Below are electron affinity, band gap, ionisation energy and surface energy for 16 films with (010) faces. All values come from r2SCAN calculations run in VASP.

```json
[
  {"crystal": "HfTiO4(010)", "crystal structure": "P2_12_12", "film": "10.1 Å", "electron affinity (eV)": 3.8, "band gap (eV)": 3.22, "ionisation energy (eV)": 7.0, "surface energy (J/m²)": 1.417},
  {"crystal": "NbVO5(010)", "crystal structure": "Cm", "film": "9.3 Å", "electron affinity (eV)": 5.0, "band gap (eV)": 1.95, "ionisation energy (eV)": 7.0, "surface energy (J/m²)": 0.714},
  {"crystal": "Ga4InP5(010)", "crystal structure": "Cm", "film": "3.9 Å", "electron affinity (eV)": 3.6, "band gap (eV)": 2.16, "ionisation energy (eV)": 5.8, "surface energy (J/m²)": 0.665},
  {"crystal": "MgZnO2(010)", "crystal structure": "Cm", "film": "4.9 Å", "electron affinity (eV)": 3.2, "band gap (eV)": 2.61, "ionisation energy (eV)": 5.8, "surface energy (J/m²)": 1.405},
  {"crystal": "Al2GaAs3(010)", "crystal structure": "Imm2", "film": "6.1 Å", "electron affinity (eV)": 4.8, "band gap (eV)": 0.64, "ionisation energy (eV)": 5.4, "surface energy (J/m²)": 0.929},
  {"crystal": "Ga3AsN2(010)", "crystal structure": "Cmc2_1", "film": "8.9 Å", "electron affinity (eV)": 3.9, "band gap (eV)": 1.52, "ionisation energy (eV)": 5.4, "surface energy (J/m²)": 1.088},
  {"crystal": "PbSnS2(010)", "crystal structure": "Amm2", "film": "8.2 Å", "electron affinity (eV)": 4.0, "band gap (eV)": 1.44, "ionisation energy (eV)": 5.4, "surface energy (J/m²)": 0.278},
  {"crystal": "Al3InN4(010)", "crystal structure": "Cm", "film": "4.8 Å", "electron affinity (eV)": 3.9, "band gap (eV)": 1.47, "ionisation energy (eV)": 5.4, "surface energy (J/m²)": 2.130},
  {"crystal": "GaIn2AsP2(010)", "crystal structure": "Cc", "film": "18.5 Å", "electron affinity (eV)": 4.0, "band gap (eV)": 1.32, "ionisation energy (eV)": 5.4, "surface energy (J/m²)": 0.694},
  {"crystal": "Zn2CdHg2Te5(010)", "crystal structure": "Imm2", "film": "4.5 Å", "electron affinity (eV)": 3.5, "band gap (eV)": 1.78, "ionisation energy (eV)": 5.3, "surface energy (J/m²)": 0.187},
  {"crystal": "Cu2SiSe3(010)", "crystal structure": "Cc", "film": "17.4 Å", "electron affinity (eV)": 4.7, "band gap (eV)": 0.53, "ionisation energy (eV)": 5.2, "surface energy (J/m²)": 0.386},
  {"crystal": "AlGaIn4As6(010)", "crystal structure": "Cm", "film": "18.9 Å", "electron affinity (eV)": 4.2, "band gap (eV)": 0.90, "ionisation energy (eV)": 5.1, "surface energy (J/m²)": 0.610},
  {"crystal": "Ge6TeSe5(010)", "crystal structure": "Cm", "film": "17.8 Å", "electron affinity (eV)": 4.2, "band gap (eV)": 0.77, "ionisation energy (eV)": 5.0, "surface energy (J/m²)": 0.304},
  {"crystal": "Al2GaSb3(010)", "crystal structure": "Imm2", "film": "13.1 Å", "electron affinity (eV)": 4.1, "band gap (eV)": 0.82, "ionisation energy (eV)": 4.9, "surface energy (J/m²)": 0.675},
  {"crystal": "TlAgTe(010)", "crystal structure": "Pnma", "film": "9.7 Å", "electron affinity (eV)": 3.4, "band gap (eV)": 1.23, "ionisation energy (eV)": 4.7, "surface energy (J/m²)": 0.284},
  {"crystal": "Pb3Se2S(010)", "crystal structure": "Immm", "film": "6.0 Å", "electron affinity (eV)": 2.8, "band gap (eV)": 1.79, "ionisation energy (eV)": 4.6, "surface energy (J/m²)": 0.153}
]
```

Crystals with higher surface energies mostly have higher ionisation energies as well. Al2GaSb3(010) and PbSnS2(010) go against this. Al2GaSb3(010) has the higher surface energy (0.675 J/m² against 0.278 J/m²), yet its ionisation energy, 4.9 eV, is lower than that of PbSnS2(010), 5.4 eV. The tendency likewise fails for Al3InN4(010) and NbVO5(010). With 2.130 J/m² against 0.714 J/m², Al3InN4(010) has the higher surface energy, while its ionisation energy (5.4 eV) is lower than that of NbVO5(010) (7.0 eV). The mean surface energy is 0.258 J/m² among the 3 crystals that contain tellurium and 0.857 J/m² among the others.